A table of electron affinity, band gap and ionisation energy for films with (100) faces

We look at 11 films with (100) faces in this table. The columns hold the electron affinity, band gap and ionisation energy. Every value was calculated with GPAW using HSE06@PBE. Keep in mind where the structures come from. They were relaxed earlier with PBE.

| crystal | crystal structure | film | electron affinity (eV) | band gap (eV) | ionisation energy (eV) |
|---|---|---|---|---|---|
| AlGa4P5(100) | Imm2 | 5.8 Å | 4.78 | 1.153 | 5.932 |
| HfO2(100) | P4_2/nmc | 12.6 Å | 1.47 | 5.231 | 6.705 |
| Cs2SnCl6(100) | Fm-3m | 3.8 Å | 3.66 | 4.340 | 8.000 |
| In2Se3(100) | Imm2 | 4.2 Å | 3.81 | 2.647 | 6.457 |
| AlGa2SbAs2(100) | I-4m2 | 8.4 Å | 3.72 | 1.395 | 5.115 |
| Al3AsP2(100) | Pmn2_1 | 7.9 Å | 4.01 | 2.092 | 6.097 |
| GaIn2P3(100) | I-4m2 | 8.2 Å | 3.71 | 1.903 | 5.612 |
| SrAgSeF(100) | P4/nmm | 10.5 Å | 2.90 | 1.561 | 4.461 |
| SiO2(100) | – | 13 Å, O at the surface | 3.41 | 6.533 | 9.940 |
| MgZnF4(100) | P-42_1m | 4.7 Å | 3.77 | 7.090 | 10.858 |
| GaAlN2(100) | Pmn2_1 | 6.3 Å | 3.28 | 3.468 | 6.751 |

Which crystal has the highest ionisation energy? It is MgZnF4(100), at 10.858 eV. The lowest belongs to SrAgSeF(100), at 4.461 eV. Now compare band gap and ionisation energy. Crystals with a larger band gap mostly have a higher ionisation energy as well. This is a tendency, not a strict rule. Here is a case that breaks the rule. SrAgSeF(100) has a band gap of 1.561 eV, AlGa4P5(100) one of 1.153 eV. So the band gap is larger for SrAgSeF(100). Its ionisation energy is 4.461 eV, though, and that is lower than 5.932 eV for AlGa4P5(100).